## Elastic constant C44, phonon-limited resistivity at 300 K and lattice parameter a of crystals of space group P3m1 that contain nitrogen

The table below lists the elastic constant C44, phonon-limited resistivity at 300 K and lattice parameter a of 8 crystals of space group P3m1 that contain nitrogen, all calculated with PBEsol in the unnamed code.

```
crystal    C44 (GPa)  resistivity from phonons at 300 K (μΩ cm)   a (Å)
TaNb2CN2      183.47                                       19.0  2.9630
TiNbN          92.89                                       36.5  3.0234
NbMoN          93.03                                       29.1  3.0820
ZrHf2TaN4     138.89                                       26.3  3.0850
TaNbN         121.14                                       14.0  3.0997
HfNbN         108.64                                       33.6  3.1425
ZrNbN          83.21                                       32.9  3.1671
Ga2InAsN2      43.96                                       40.2  3.5457
```

As a rule, crystals with a higher phonon-limited resistivity at 300 K have a lower elastic constant C44, though there are exceptions. Compared with TaNbN, TaNb2CN2 has the higher phonon-limited resistivity at 300 K (19.0 μΩ cm against 14.0 μΩ cm), yet its elastic constant C44 of 183.47 GPa is higher than the 121.14 GPa of TaNbN. Of the crystals in the table, Ga2InAsN2 has the highest phonon-limited resistivity at 300 K, at 40.2 μΩ cm, and TaNbN has the lowest, at 14.0 μΩ cm.